# Films that contain titanium and their calculated minimum direct gap, mean nearest-neighbour distance and surface energy

The table below lists the minimum direct gap, mean nearest-neighbour distance and surface energy of 10 films that contain titanium, which we calculate with PBEsol in Quantum ESPRESSO 7.5.

| crystal | crystal structure | film | minimum direct gap (eV) | mean nearest-neighbour distance (Å) | surface energy (J/m²) |
|---|---|---|---|---|---|
| KTi2AlO6(110) | Amm2 | 6.4 Å | 0.600 | 1.835 | 1.12 |
| Ti2InN3(10-10) | P-3m1 | 5.3 Å | 1.139 | 1.875 | 1.65 |
| TiSnO4(100) | Pmn2_1 | 4.6 Å | 1.469 | 1.869 | 1.99 |
| TiGeO4(100) | Cmmm | 12.8 Å | 1.588 | 1.852 | 0.63 |
| TiSiO4(100) | C2/m | 8.9 Å | 1.726 | 1.785 | 1.08 |
| CaTiO3(001) | Pnma | 8.0 Å | 2.293 | 1.957 | 1.11 |
| TiO2(10-11) | P3_221 | 3.9 Å | 2.708 | 1.864 | 0.54 |
| MgTiO3(11-20) | R-3 | 7.6 Å | 2.893 | 1.879 | 1.41 |
| HfTiO4(110) | Pmc2_1 | 3.6 Å | 3.861 | 1.868 | 0.46 |
| Li2TiF6(001) | P4_2/mnm | 13.4 Å | 4.733 | 1.888 | 0.25 |

The minimum direct gap is largest for Li2TiF6(001), at 4.733 eV, and smallest for KTi2AlO6(110), at 0.600 eV. Where the surface energy is higher, the minimum direct gap is mostly smaller. The tendency does not hold for MgTiO3(11-20) and TiGeO4(100). With 1.41 J/m² against 0.63 J/m², MgTiO3(11-20) has the higher surface energy, yet its minimum direct gap is larger: 2.893 eV against 1.588 eV. KTi2AlO6(110) and CaTiO3(001) have nearly the same surface energy, 1.12 J/m² and 1.11 J/m², but their minimum direct gap differs clearly: 0.600 eV against 2.293 eV.